Calculated mean nearest-neighbour distance and elastic constant C11 of crystals that contain selenium

The table lists the mean nearest-neighbour distance and elastic constant C11 of 14 crystals that contain selenium. The values were calculated with PBEsol in the unnamed code.

```
crystal            mean nearest-neighbour distance (Å)  C11 (GPa)
ZnPbSeS (P4/mmm)                                2.7502      91.62
WPbSe4 (I4_1/a)                                 2.4428      60.31
Th2SeN2 (I4/mmm)                                2.5324     207.96
Sn5Te4Se (I4/mmm)                               3.0680      84.87
Be3CdSeS3 (R3m)                                 2.1676     132.32
CdPtTeSe (P4/mmm)                               2.7642     155.14
Cu2Se (Pn-3m)                                   2.2268      61.45
Zn3CdTe3Se (P3m1)                               2.6044      76.00
MgCdSeS (P3m1)                                  2.4967      76.53
Sn8Te4SeS3 (R-3m)                               2.9618      93.80
ZnCd5SeS5 (P31m)                                2.4481      87.13
MgCdHgSe3 (P3m1)                                2.6079      75.90
ZnCd5Se3S3 (P3m1)                               2.5126      86.23
Zn2Hg2SeS3 (P3m1)                               2.4234      89.87
```

Sn5Te4Se has the largest mean nearest-neighbour distance in the table (3.0680 Å). The smallest belongs to Be3CdSeS3 (2.1676 Å). These crystals show no clear trend in the mean nearest-neighbour distance with the elastic constant C11.